### Films with (0001) faces: band gap and ionisation energy

I used VASP 6.6.1 with r2SCAN to calculate the band gap and ionisation energy of 11 films with (0001) faces, and the table lists the results. The geometry of each crystal comes from a prior relaxation with PBE.

\begin{tabular}{lrrrr}
\hline
crystal & crystal structure & film & band gap (eV) & ionisation energy (eV) \\
\hline
Ge3Br(0001) & – & 10 Å, H-capped, Br at the surface & 0.203 & 5.644 \\
Rh2O3(0001) & R-3c & 9.3 Å & 0.691 & 5.167 \\
GeO2(0001) & P3\_121 & 13.4 Å & 3.855 & 8.822 \\
Te(0001) & P3\_121 & 6.0 Å & 0.494 & 5.824 \\
K3P(0001) & P6\_3/mmc & 5.1 Å & 0.438 & 2.001 \\
SiO2(0001) & P3\_221 & 14.7 Å & 4.173 & 8.761 \\
GeSn(0001) & R-3m & 7.2 Å, H-capped & 0.244 & 4.787 \\
AlGaO3(0001) & R-3 & 17.9 Å & 4.215 & 6.875 \\
Y2O3(0001) & P-3m1 & 17.7 Å & 4.803 & 6.599 \\
Ge15Sb2N18(0001) & – & 8 Å, Sb at the surface & 0.882 & 5.350 \\
Ge15As2N18(0001) & – & 8 Å, As at the surface & 1.186 & 5.790 \\
\hline
\end{tabular}

The table shows a general trend of larger band gaps in crystals with higher ionisation energies. GeO2(0001) does not fit this tendency: its ionisation energy is higher than that of Y2O3(0001) (8.822 eV against 6.599 eV), yet its band gap is smaller (3.855 eV against 4.803 eV). The band gap ranges from 0.203 eV for Ge3Br(0001) to 4.803 eV for Y2O3(0001).